For 19 point defects in crystals that contain tin, the table gives the change in volume per atom and distance to the site's neighbours as calculated with PBE+D3(BJ) in VASP.

```
crystal    crystal structure                                                              defect  change in volume (%)  mean distance to neighbours (Å)
SnSe2              CdI2 type                                          Al-doped, cell of 27 atoms                  -3.8                             2.60
PtSnSe3S                  Pm                                                              25% Al                  -2.8                             2.54
HfTiSn2S8               P3m1                                          Ga-doped, cell of 36 atoms                  -2.7                             2.47
ZrSnSe3S                P3m1  As-doped, −1% biaxial strain in the (0001) plane, cell of 24 atoms                  -2.4                             2.71
Sn2SeS3               Pmc2_1                                           P-doped, cell of 24 atoms                  -2.3                             2.60
Sn4Se5S3                  Pm                                          As-doped, cell of 24 atoms                  -2.2                             2.75
PtSnS4                  P3m1                                          In-doped, cell of 36 atoms                  -1.8                             2.61
MoSnSe2S2               P3m1                                          Nb-doped, cell of 24 atoms                  -0.8                             2.51
PtSn2Se6               P-3m1                                          Hf-doped, cell of 36 atoms                  -0.4                             2.68
TiSnTe4                 P3m1                                          Nb-doped, cell of 24 atoms                  -0.2                             2.82
TiSnTeS3                P3m1                   16.7% P, −0.5% biaxial strain in the (0001) plane                  -0.1                             2.65
ZrSnS4                  P2/m                                                             6.25% P                   0.0                             2.64
NbSnSe2S2               P3m1                                           N-doped, cell of 24 atoms                   0.0                             2.03
ReSnSeS3                P3m1                                          Ta-doped, cell of 24 atoms                   0.0                             2.51
TiSnS4                  P3m1                                          Ta-doped, cell of 24 atoms                   0.1                             2.47
SnS2                  P6_3mc                                                            6.25% Cl                   1.0                             2.75
Pt2SnSe6                C2/m                                          Te-doped, cell of 27 atoms                   1.2                             2.64
ZrHfSnS6                P3m1                                          La-doped, cell of 36 atoms                   1.2                             2.76
TiSn2S6                P-3m1                                          Sb-doped, cell of 36 atoms                   1.8                             2.58
```

For these crystals, change in volume per atom and distance to the site's neighbours are not clearly related. Of all entries, Nb-doped TiSnTe4 has the largest distance to the site's neighbours and N-doped NbSnSe2S2 the smallest distance to the site's neighbours, with 2.82 Å and 2.03 Å.